Maximum instantaneous d-shell moment and maximum lasting d-shell moment of crystals that contain platinum

The maximum instantaneous d-shell moment and maximum lasting d-shell moment given here for 17 crystals that contain platinum were obtained by calculation, with PBEsol+DMFT as the method and w2dynamics as the code. The geometries entering the workflow had already been relaxed using r2SCAN, not the method of the property calculations. The DMFT results are for the paramagnetic state at 600 K.

| crystal | structure | max. instantaneous moment of a d shell (μB) | max. lasting moment of a d shell (μB) |
|---|---|---|---|
| MnFe2Pt5 | I4/mmm | 4.1 | 4.0 |
| CrPdPt3 | Cm | 3.8 | 3.6 |
| TiMnInPt | F-43m | 3.5 | 3.3 |
| FeNiPt2 | P4/mmm | 3.0 | 2.8 |
| V2Zn5Pt | C222 | 2.9 | 2.3 |
| Fe2PtSn | F-43m | 2.8 | 2.7 |
| V7Pt | Im-3m | 1.9 | 0.2 |
| VPt8 | I4/mmm | 1.9 | 0.3 |
| NbPt | CsCl type | 1.8 | 0.3 |
| Pt2WMo | P4/mmm | 1.8 | 0.1 |
| PtIrWMo | Pmmm | 1.7 | 0.1 |
| Co3Pt | Cu3Au type | 1.7 | 1.1 |
| Co7Pt | Fm-3m | 1.7 | 1.1 |
| Ti2Co3PtIr2 | C2/m | 1.6 | 0.4 |
| Al8Pt5Ru3 | Pm-3m | 1.4 | 0.2 |
| PtRh | P4/mmm | 1.3 | 0.2 |
| PdPtSi | half-Heusler | 0.8 | 0.0 |

Comparing the columns shows that a larger maximum lasting d-shell moment mostly accompanies a larger maximum instantaneous d-shell moment, even if the pattern has exceptions. A counterexample appears with V7Pt and Co3Pt: with 1.9 μB against 1.7 μB, V7Pt has the larger maximum instantaneous d-shell moment, and still its maximum lasting d-shell moment is smaller, at 0.2 μB compared with 1.1 μB. Looking at the maximum instantaneous d-shell moment column, MnFe2Pt5 stands at the top with 4.1 μB, whereas PdPtSi, at 0.8 μB, has the smallest maximum instantaneous d-shell moment of the table.